## On the density, mean nearest-neighbour distance and formation energy of crystals that contain hafnium

We calculated the density, mean nearest-neighbour distance and formation energy of 17 crystals that contain hafnium with SevenNet-0 in SevenNet. The table reports the results. The column of mean atomic masses is taken from the formulas rather than computed.

```
crystal        structure  mean atomic mass (u)  density (g/cm³)  mean nearest-neighbour distance (Å)  formation energy (eV/atom)
Hf9Ta3In10          C2/m                149.88           11.239                               2.9412                     −0.0642
Hf2Cu3            P4/nmm                109.52           11.399                               2.6956                     −0.1398
ZrHfSe4           P4/mmm                 97.60            6.869                               2.8387                     −1.1610
HfTa5N6             C2/m                 97.27           14.661                               2.1847                     −1.1677
Hf2TaC3           I4/mmm                 95.66           13.208                               2.2716                     −0.9118
HfVSe4                Pc                 90.89            6.793                               2.5227                     −0.8539
LiHf2BiO6             R3                 66.89            8.428                               2.1043                     −2.7461
BaCaHf2O6          I-42m                 63.04            7.498                               2.2032                     −3.3841
ZrHfCo4Si4          Cmmm                 61.78            7.607                               2.3690                     −0.8125
HfSnO4            I4_1md                 60.20            7.869                               2.0924                     −2.6063
Ba4ZrHfNb2O12     P4/mmm                 59.84            6.724                               2.2547                     −3.0550
HfNbO4             P-4m2                 55.90            8.256                               2.0409                     −2.9069
Hf2TiGeO8           P2/m                 50.46            7.312                               1.9765                     −2.9275
BaSc2HfO6          I-42m                 50.17            6.368                               2.1392                     −3.2531
HfTiO4              R-3m                 48.39            7.928                               2.1119                     −3.1755
LiMg14Hf            Amm2                 32.86            2.432                               3.1080                      0.0527
Na6Li2HfO6            P1                 28.42            3.776                               2.1178                     −1.8835
```

The formation energy and the mean nearest-neighbour distance mostly rise together in this table. HfSnO4 and BaCaHf2O6 form an exception. The formation energy of HfSnO4 (−2.6063 eV/atom) is higher than that of BaCaHf2O6 (−3.3841 eV/atom). Even so, the mean nearest-neighbour distance of HfSnO4 (2.0924 Å) is smaller than that of BaCaHf2O6 (2.2032 Å). Among these crystals, LiMg14Hf reaches the largest mean nearest-neighbour distance. The crystal with the smallest mean nearest-neighbour distance is Hf2TiGeO8.